For 17 crystals that contain rhenium, the table gives the volume per atom and density of states near the Fermi level that GPAW 26.7.0 yields at the r2SCAN+D3(BJ) level.

\begin{tabular}{lrr}
\hline
crystal & volume per atom (Å³) & DOS within 0.2 eV of the Fermi level (states/eV per atom) \\
\hline
ReMoTe4 (Cm) & 25.51 & 0.39 \\
ReMoTe2Se2 (P3m1) & 22.80 & 0.60 \\
ZrReTe2S2 (P-6m2) & 22.74 & 0.90 \\
VReTe3S (P3m1) & 22.69 & 0.97 \\
TiReTe2S2 (P3m1) & 22.14 & 0.63 \\
TaReTe2S2 (P3m1) & 21.94 & 0.75 \\
ReWTe2S2 (P-6m2) & 21.47 & 0.27 \\
ReMoTe2S2 (P-6m2) & 21.45 & 0.27 \\
ReSnSe2S2 (P3m1) & 21.40 & 0.35 \\
ReTeS (P-6m2) & 21.00 & 0.80 \\
ReTeS (R3m) & 20.47 & 0.74 \\
ReMoSe4 (Cm) & 20.24 & 0.44 \\
Re2TeSeS2 (P3m1) & 19.87 & 0.75 \\
ReWSe2S2 (P3m1) & 19.03 & 0.60 \\
ReWMoS6 (Cm) & 17.81 & 0.40 \\
ReWS4 (Cm) & 17.77 & 0.44 \\
ReMoS4 (Pm) & 17.67 & 0.50 \\
\hline
\end{tabular}

The table places ReMoTe4 at the top in volume per atom, with 25.51 Å³, and ReMoS4 at the bottom, with 17.67 Å³. In this table, the volume per atom and the density of states near the Fermi level show no clear relation.

Some of these crystals exist only on paper, and calculations like these do not reveal whether every one of them can be made.